Summary of calculated surface energy and mean nearest-neighbour distance in films with (111) faces

We calculated the surface energy and mean nearest-neighbour distance of 14 films with (111) faces with MEAM, using LAMMPS 22 Jul 2025, and collect the results here.

```
crystal     crystal structure    film  surface energy (J/m²)  mean nearest-neighbour distance (Å)
Al(111)                   fcc   7.0 Å                   0.63                                2.860
TiPt3(111)         Cu3Au type   6.8 Å                   2.23                                2.780
Pt(111)                   fcc  15.9 Å                   1.71                                2.770
Pd(111)                   fcc   9.1 Å                   1.43                                2.736
Mo(111)                   bcc   6.3 Å                   3.00                                2.692
Rh(111)                   fcc  11.1 Å                   2.60                                2.687
Fe3Pd(111)         Cu3Au type   6.5 Å                   1.98                                2.583
Fe3Pt(111)         Cu3Au type   4.3 Å                   2.31                                2.533
Ni3Pd(111)         Cu3Au type   4.2 Å                   1.51                                2.499
AlNi3(111)         Cu3Au type   8.1 Å                   1.65                                2.481
Ni(111)                   fcc   6.1 Å                   1.60                                2.467
Fe(111)                   bcc   6.6 Å                   2.58                                2.397
NiCu2(111)           fluorite   9.3 Å                   0.94                                2.331
V(111)                    bcc   3.4 Å                   2.56                                2.293
```

We see no clear trend linking the surface energy to the mean nearest-neighbour distance in this set. The surface energy is highest for Mo(111), with 3.00 J/m², and lowest for Al(111), with 0.63 J/m².